Below are 9 crystals with the Heusler structure that contain palladium. For each, the density of states near the Fermi level, lattice parameter a and density were calculated with LDA, using SIESTA.

```
crystal  DOS within 0.2 eV of the Fermi level (states/eV per atom)  a (Å)  density (g/cm³)
Mn2AuPd                                                       0.67  6.158             11.8
Al2AuPd                                                       0.20  6.155             10.2
LiPd2Sn                                                       0.38  6.211              9.4
ScAlPd2                                                       0.47  6.251              7.7
Cu2PdSn                                                       0.32  6.088             10.4
Au2PdSn                                                       0.45  6.498             15.0
Li2AuPd                                                       0.21  5.871             10.4
LiAl2Pd                                                       0.22  6.000              5.1
InAuPd2                                                       0.37  6.345             13.6
```

At the top of the range lies Mn2AuPd, with a density of states near the Fermi level of 0.67 states/eV per atom. At the bottom lies Al2AuPd, with 0.20 states/eV per atom. Crystals with a higher density of states near the Fermi level tend to have a larger lattice parameter a as well. The rule is not strict. Compare Mn2AuPd and InAuPd2. The density of states near the Fermi level of Mn2AuPd is higher, at 0.67 states/eV per atom against 0.37 states/eV per atom. Yet its lattice parameter a is smaller: 6.158 Å against 6.345 Å. The mean density of states near the Fermi level is 0.27 states/eV per atom among the 3 crystals that contain lithium. It is 0.41 states/eV per atom among all other entries.

It is usual for LDA to give slightly smaller volumes than measured, and thus slightly higher densities.